**Table of maximum shift of a host atom, outward shift of the neighbours and density of states near the Fermi level for point defects in crystals that contain aluminium**

This table covers 9 point defects in crystals that contain aluminium. Its columns give the maximum shift of a host atom, outward shift of the neighbours and density of states near the Fermi level. The numbers come from LDA calculations run in CP2K 2026.2.

```
crystal,crystal structure,defect,max. shift of a host atom (Å),mean outward shift of neighbours (Å),DOS within 0.4 eV of the Fermi level (states/eV per atom)
CaAl2,cubic Laves,"Al vacancy, cell of 23 atoms",0.05,0.023,0.49
Ti4AlGeC2,P-6m2,"Al vacancy, −1.2% biaxial strain in the (0001) plane, cell of 31 atoms",0.03,0.001,0.48
Al,P6_3/mmc,"Al vacancy (site 1 of 2), cell of 35 atoms",0.04,-0.035,0.41
AlSb,Cmcm,"Sb-on-Al antisite, cell of 32 atoms",0.19,0.121,0.39
Al3Ga2,Immm,"Al-on-Ga antisite, cell of 35 atoms",0.04,-0.014,0.39
ScAl3,Cu3Au type,"Sc vacancy, cell of 31 atoms",0.06,-0.062,0.34
AlAg,R-3m,"Ag-on-Al antisite, cell of 32 atoms",0.08,0.024,0.31
NaAlSi,P4/nmm,"Al-on-Na antisite, cell of 24 atoms",0.09,-0.041,0.20
Al2InPN2,P3m1,"N vacancy (next to 3 Al and 1 In), cell of 23 atoms",0.38,0.052,0.17
```

The density of states near the Fermi level and the maximum shift of a host atom tend to move in opposite directions. Where the density of states near the Fermi level is higher, the maximum shift of a host atom is usually smaller. A few crystals may not follow this. Take the Sb-on-Al antisite in AlSb and the Ag-on-Al antisite in AlAg as a counterexample. Their density of states near the Fermi level values are 0.39 states/eV per atom and 0.31 states/eV per atom. Their maximum shift of a host atom values are 0.19 Å and 0.08 Å. So the Sb-on-Al antisite in AlSb has the higher density of states near the Fermi level, but its maximum shift of a host atom is larger. The density of states near the Fermi level is highest for the Al vacancy in CaAl2. Its value is 0.49 states/eV per atom. The density of states near the Fermi level is lowest for the N vacancy in Al2InPN2. Its value is 0.17 states/eV per atom.